Computed values of c-axis Drude plasma energy and minimum optical phonon frequency for crystals that contain copper

This table records the c-axis Drude plasma energy and minimum optical phonon frequency calculated for 9 crystals that contain copper. The unnamed code was used with PBEsol throughout.

| crystal | c-axis Drude plasma energy (eV) | min. optical phonon at Γ (cm⁻¹) |
|---|---|---|
| CuPdSn2 (P-3m1) | 6.237 | 120.00 |
| Al3NiCu2 (P-3m1) | 6.305 | 113.32 |
| InCuAuPd (P3m1) | 5.946 | 103.25 |
| BaCuGe3 (I4mm) | 2.176 | 100.21 |
| In2CuIr (P4/mmm) | 4.662 | 93.21 |
| Cu2AgSn (P-6m2) | 7.856 | 85.63 |
| Al3CuPtRh (P4mm) | 4.274 | 82.78 |
| Al2CuPt3 (P4/mmm) | 4.284 | 69.30 |
| In2Cu3Ag (P3m1) | 7.912 | 41.35 |

Within this table, no clear connection was found between the c-axis Drude plasma energy of a crystal and its minimum optical phonon frequency. The calculated minimum optical phonon frequency was highest for CuPdSn2 (120.00 cm⁻¹) and lowest for In2Cu3Ag (41.35 cm⁻¹). The c-axis Drude plasma energy of Cu2AgSn, 7.856 eV, was close to that of In2Cu3Ag, 7.912 eV. Their minimum optical phonon frequencies differed clearly, however: 85.63 cm⁻¹ against 41.35 cm⁻¹.